Crystals that contain sulfur, calculated minimum direct gap and mean nearest-neighbour distance

Listed here are 9 crystals that contain sulfur with their minimum direct gap and mean nearest-neighbour distance. I obtained every value from r2SCAN calculations run in the unnamed code.

```
crystal            minimum direct gap (eV)  mean nearest-neighbour distance (Å)
KInP2S7 (C2)                          2.53                               2.2083
Ca2Hf2S3O3 (Fmm2)                     2.06                               2.2497
TiPbS3 (P4mm)                         0.91                               2.4029
CdSO4 (Cmcm)                          4.40                               1.6090
TlAgS (Pnma)                          0.65                               2.7211
Ca2Zr2S3O3 (Fmm2)                     1.78                               2.2514
CdS (R3m)                             1.61                               2.5445
AlAgS2 (P6_3/mmc)                     2.26                               2.3724
Ca2Ti2S3O3 (Fmm2)                     0.92                               2.1162
```

CdSO4 has the largest minimum direct gap in the table, at 4.40 eV, and TlAgS the smallest, at 0.65 eV. On the whole, the minimum direct gap falls as the mean nearest-neighbour distance rises, though not for every pair. AlAgS2 and Ca2Ti2S3O3 go against this: AlAgS2 has the larger mean nearest-neighbour distance of the two (2.3724 Å against 2.1162 Å), yet its minimum direct gap is larger (2.26 eV against 0.92 eV). Down the group, the minimum direct gap grows steadily: Ca2Ti2S3O3 0.92 eV, Ca2Zr2S3O3 1.78 eV, Ca2Hf2S3O3 2.06 eV.